We calculated the volume per atom and density of 8 crystals that contain sulfur with SCAN, using GPAW, and collected the results in the table below.

\begin{tabular}{lrrr}
\hline
crystal & structure & volume per atom (Å³) & density (g/cm³) \\
\hline
Cd12Te2Se9S & Cm & 29.17 & 5.57 \\
Cd4Se3S & Cm & 27.65 & 5.39 \\
InCdPS & R3m & 25.28 & 4.77 \\
CdS & wurtzite & 25.12 & 4.77 \\
ScAgTeS & Pmm2 & 23.27 & 5.58 \\
NaS & P-62m & 22.15 & 2.06 \\
GaCuS2 & I-42d & 18.68 & 4.39 \\
Li2S & antifluorite & 15.43 & 1.65 \\
\hline
\end{tabular}

By density, ScAgTeS comes out on top with 5.58 g/cm³ and Li2S at the bottom with 1.65 g/cm³. The volume per atom mostly goes up with the density. The tendency does not hold for ScAgTeS and Cd4Se3S. With 5.58 g/cm³, ScAgTeS has a higher density than Cd4Se3S (5.39 g/cm³), while its volume per atom, 23.27 Å³, is smaller than that of Cd4Se3S (27.65 Å³). Mean atomic mass over volume per atom gives the density. Using u and Å³, a factor of 1.6605 turns this into g/cm³. Compare Cd12Te2Se9S and ScAgTeS. Their density is nearly equal, 5.57 g/cm³ and 5.58 g/cm³, while their volume per atom clearly differs, 29.17 Å³ and 23.27 Å³. Averaged over the 4 crystals that contain cadmium, the density is 5.12 g/cm³. For the others it is 3.42 g/cm³.